The values in the following table, the band gaps of 8 crystals that contain nitrogen, were obtained from G0W0@PBE calculations in VASP. The geometries were taken from an earlier relaxation with PBE, a method different from the one used here. Unlike the other columns, the mean atomic mass is not calculated but taken from the chemical formula.

| crystal | mean atomic mass (u) | band gap (eV) |
|---|---|---|
| ScGaN2 (Pmmn) | 35.67 | 2.61 |
| BC2N (Pmm2) | 12.21 | 2.96 |
| Sc2GaInN4 (P-42m) | 41.31 | 2.34 |
| Ga2InBN4 (Pm) | 40.14 | 2.21 |
| ScAl2GaN4 (Pm) | 28.08 | 4.25 |
| AlGa2N3 (I-4m2) | 34.74 | 3.57 |
| TiSiN2O (P2_1) | 23.99 | 4.16 |
| NaNO2 (Imm2) | 17.25 | 6.62 |

- On the whole, the band gap is smaller where the mean atomic mass is higher, although the rule is not strict.
- ScAl2GaN4 and BC2N provide a counterexample. The mean atomic mass of ScAl2GaN4 is higher (28.08 u against 12.21 u), but the band gap of ScAl2GaN4 is larger (4.25 eV against 2.96 eV).
- Among the crystals, 5 contain gallium. Their band gap averages 3.00 eV, while that of the others averages 4.58 eV.
- The band gap ranges from 2.21 eV for Ga2InBN4 up to 6.62 eV for NaNO2.